For this report I calculated the distance to the site's neighbours and change in volume per atom of 11 point defects in crystals that contain nitrogen with PET-OMat-S, using UPET, and the results are collected in the table.

```
crystal,crystal structure,defect,mean distance to neighbours (Å),change in volume (%)
NbCrWN3,P3m1,25% Sb,2.90,10.393
AlGa5N6,P3m1,16.7% Si,2.44,10.352
Si2GeN4,spinel,"S-doped, cell of 28 atoms",2.18,4.687
Si3GeSn2N8,C2,"In-doped, cell of 28 atoms",2.11,4.685
GaInN2,P3m1,"25% C, +2.4% biaxial strain in the (0001) plane",2.09,2.322
CuPN2,I-42d,"Co-doped, cell of 32 atoms",1.87,1.404
WMoN2,P6_3/mmc,"Zr-doped, cell of 32 atoms",2.28,1.054
Y2ScInN4,R3m,6.25% C,2.37,0.848
PtN2,Pa-3,"Ir-doped, cell of 24 atoms",2.08,-0.070
AlGaB3N5,R3m,5% O,1.90,-0.097
AlGa3In2N6,P3m1,"Zn-doped, cell of 48 atoms",2.03,-1.151
```

There is a rough trend in the table. The crystals with a larger change in volume per atom usually also have a larger distance to the site's neighbours. I noticed at least one case that does not fit. With 4.685 %, the change in volume per atom of In-doped Si3GeSn2N8 is larger than the 0.848 % of Y2ScInN4 with 6.25% C, but the distance to the site's neighbours of In-doped Si3GeSn2N8 is smaller, at 2.11 Å against 2.37 Å. I found the largest change in volume per atom for NbCrWN3 with 25% Sb, at 10.393 %, while the smallest belongs to Zn-doped AlGa3In2N6, at -1.151 %.